Calculated band gaps of crystals that contain gallium

For 13 crystals that contain gallium, the table gives the band gaps. These are calculated values, obtained with PBE in GPAW 26.7.0. The geometries used here come from an earlier relaxation with PBEsol, not with the method that produced the tabulated values. Keep in mind that the mean atomic mass is simply worked out from the formula and is not an output of the calculations.

<table>
<tr><th>crystal</th><th>structure</th><th>mean atomic mass (u)</th><th>band gap (eV)</th></tr>
<tr><td>Zr2GaTlO6</td><td>Amm2</td><td>55</td><td>1.78</td></tr>
<tr><td>GaIn2SbAs2</td><td>P3m1</td><td>95</td><td>0.00</td></tr>
<tr><td>Ga2InBiSb2</td><td>P3m1</td><td>118</td><td>0.00</td></tr>
<tr><td>Ga3InN4</td><td>P-43m</td><td>48</td><td>1.10</td></tr>
<tr><td>Zn2Al3GaO8</td><td>R-3m</td><td>29</td><td>3.63</td></tr>
<tr><td>AlGaIn3As2P3</td><td>Pm</td><td>68</td><td>0.29</td></tr>
<tr><td>ScGaN2</td><td>R-3m</td><td>36</td><td>1.45</td></tr>
<tr><td>Ga3SbAs2</td><td>P3m1</td><td>80</td><td>0.00</td></tr>
<tr><td>AlGa2In2Sb5</td><td>P1</td><td>100</td><td>0.21</td></tr>
<tr><td>AlGa7N8</td><td>P-4m2</td><td>39</td><td>2.09</td></tr>
<tr><td>ZrHf5AlGaN2</td><td>Cm</td><td>111</td><td>0.00</td></tr>
<tr><td>GaInO3</td><td>R3</td><td>47</td><td>1.86</td></tr>
<tr><td>Al2GaInSb4</td><td>Pmm2</td><td>91</td><td>0.52</td></tr>
</table>

Crystals with a larger band gap tend to have a lower mean atomic mass, though the trend has exceptions. Compare AlGa2In2Sb5 with Ga3SbAs2. The band gap is 0.21 eV for AlGa2In2Sb5 and 0.00 eV for Ga3SbAs2, so AlGa2In2Sb5 has the larger band gap. Even so, its mean atomic mass is higher: 100 u against 80 u. A further case is GaInO3 compared with ScGaN2: GaInO3 has a larger band gap, 1.86 eV against 1.45 eV, but a mean atomic mass that is higher, 47 u against 36 u.

Expect measured band gaps to be somewhat larger, since PBE usually gives smaller ones. Not every crystal here has been made, and these calculations cannot tell which ones can be. Some exist only on paper.